## Exercise on crystals that contain phosphorus: density and minimum direct gap

Using the unnamed code at the PBEsol level, we computed the density and minimum direct gap of 13 crystals that contain phosphorus. The table collects these results. Mind that the mean atomic mass was not calculated in the same sense as the other columns: it is fixed by the chemical formula.

| crystal | mean atomic mass (u) | density (g/cm³) | minimum direct gap (eV) |
|---|---|---|---|
| CoP2 (P2_1/c) | 40.29 | 5.29 | 0.52 |
| InP (zinc blende) | 72.90 | 4.77 | 0.57 |
| InP (wurtzite) | 72.90 | 4.77 | 0.64 |
| BaCd2P2 (P-3m1) | 84.82 | 5.71 | 0.83 |
| Rb3P (Fm-3m) | 71.84 | 3.45 | 0.90 |
| Rb2PdP2 (Cmcm) | 67.86 | 4.02 | 1.07 |
| TlPO4 (Cmcm) | 49.89 | 6.29 | 1.16 |
| ZnGeP2 (chalcopyrite) | 49.99 | 4.22 | 1.24 |
| SrLi4P2 (R-3m) | 25.33 | 2.43 | 1.74 |
| GaP (zinc blende) | 50.35 | 4.16 | 1.80 |
| B6P (R-3m) | 13.69 | 2.62 | 2.42 |
| AlP (zinc blende) | 28.98 | 2.35 | 3.15 |
| BP (zinc blende) | 20.89 | 3.01 | 3.38 |

Compare the density with the minimum direct gap: where the first is higher, the second is usually smaller. The tendency does not hold for TlPO4 and InP (zinc blende). The density of TlPO4 is higher, 6.29 g/cm³ against 4.77 g/cm³, but its minimum direct gap, 1.16 eV, is larger than that of InP (zinc blende), 0.57 eV.